We calculated the band gaps of 10 crystals that contain potassium with PBE0@PBE, using GPAW, and collected the results in this table. These calculations start from structures that were relaxed with PBEsol beforehand. No calculation is needed for the mean atomic mass, since the formula fixes it.

<table>
<tr><th>crystal</th><th>structure</th><th>band gap (eV)</th><th>mean atomic mass (u)</th></tr>
<tr><td>K3TaO8</td><td>I-42m</td><td>6.386</td><td>35.5</td></tr>
<tr><td>K2PtH4</td><td>I4/mmm</td><td>4.636</td><td>39.6</td></tr>
<tr><td>K2SnO3</td><td>Pnma</td><td>4.728</td><td>40.8</td></tr>
<tr><td>KLiSe</td><td>P4/nmm</td><td>4.320</td><td>41.7</td></tr>
<tr><td>K2WO4</td><td>C2/m</td><td>6.990</td><td>46.6</td></tr>
<tr><td>K4HBr3</td><td>P4/mmm</td><td>5.002</td><td>49.6</td></tr>
<tr><td>KLiBi2O6</td><td>R32</td><td>1.511</td><td>56.0</td></tr>
<tr><td>Cs3KF4</td><td>Pm-3m</td><td>8.027</td><td>64.2</td></tr>
<tr><td>K4HI3</td><td>P4/mmm</td><td>4.943</td><td>67.3</td></tr>
<tr><td>Rb3KI4</td><td>Pm-3m</td><td>5.617</td><td>100.4</td></tr>
</table>

The band gap ranges from 1.511 eV for KLiBi2O6 up to 8.027 eV for Cs3KF4. Knowing the mean atomic mass of a crystal here doesn't tell you much about its band gap.